Bulk modulus and volume per atom in crystals of space group Pm-3m

Below are 15 crystals of space group Pm-3m. For each, the bulk modulus and volume per atom are given. The values come from PBEsol calculations in Quantum ESPRESSO.

```
crystal   bulk modulus (GPa)  volume per atom (Å³)
K8SeS3                 19.94                 33.48
Ta4N                  257.43                 15.33
Rb3NaBr4               14.96                 37.41
Mg3PbSe4               60.00                 22.85
Mg3GaP                 45.14                 22.68
LaSc3As4               81.58                 22.32
Sc3InB                 82.47                 19.90
AlFe3B                207.44                 10.74
Li8Se3O                40.57                 14.89
MgNi3B                167.07                 11.14
HfTa3CN3              339.51                 10.78
Ba3PbSe4               42.57                 33.65
LaB6                  180.26                 10.07
K3LiBr4                17.64                 31.98
Ge                     78.65                 18.99
```

The volume per atom is largest for Rb3NaBr4, 37.41 Å³, and smallest for LaB6, 10.07 Å³. There is a negative tendency. Where the bulk modulus is higher, the volume per atom is mostly smaller. Not every pair fits. For LaSc3As4 the bulk modulus is 81.58 GPa and the volume per atom is 22.32 Å³. For Li8Se3O they are 40.57 GPa and 14.89 Å³. The volume per atom of LaSc3As4 is larger, although its bulk modulus is higher. Ta4N is also an exception. Its bulk modulus is higher than that of MgNi3B, 257.43 GPa against 167.07 GPa. Yet its volume per atom is larger: 15.33 Å³ against 11.14 Å³. Of the crystals listed, 4 contain boron. Mean volume per atom: 12.96 Å³. Mean for the remainder: 24.03 Å³.